# Computed degree of spin polarisation near the Fermi level, density of states near the Fermi level and net spin moment per atom for crystals of space group P4/mmm

Calculations with r2SCAN in the unnamed plane-wave code were carried out for 7 crystals of space group P4/mmm. The resulting degree of spin polarisation near the Fermi level, density of states near the Fermi level and net spin moment per atom are summarized in the table. The crystal structures had previously been relaxed with PBE. It should be kept in mind that the mean atomic mass follows from the formula and is not a calculated result.

| crystal | degree of spin polarisation (%) | DOS within 0.2 eV of the Fermi level (states/eV per atom) | mean atomic mass (u) | net moment per atom (μB) |
|---|---|---|---|---|
| CoAu | 51.76 | 0.511 | 128.0 | 1.0 |
| BaHfFe2O6 | 61.64 | 0.435 | 52.4 | 0.8 |
| NiPt | 64.09 | 1.034 | 126.9 | 0.6 |
| Ti2NbPbO6 | 69.31 | 0.315 | 49.2 | 0.3 |
| Sr2TiRuO6 | 89.81 | 0.127 | 42.0 | 0.2 |
| Ba2VSbO6 | 81.45 | 0.253 | 54.3 | 0.1 |
| CsLiCuF4 | 100.00 | 0.100 | 39.9 | 0.1 |

Across the table, a larger net spin moment per atom mostly coincides with a lower degree of spin polarisation near the Fermi level. The tendency does not hold for Sr2TiRuO6 and Ba2VSbO6. With a net spin moment per atom of 0.2 μB, Sr2TiRuO6 exceeds Ba2VSbO6 (0.1 μB), but its degree of spin polarisation near the Fermi level, 89.81 %, is higher than that of Ba2VSbO6, 81.45 %.

The synthesizability of these crystals is not addressed by calculations of this kind, and some are known only on paper.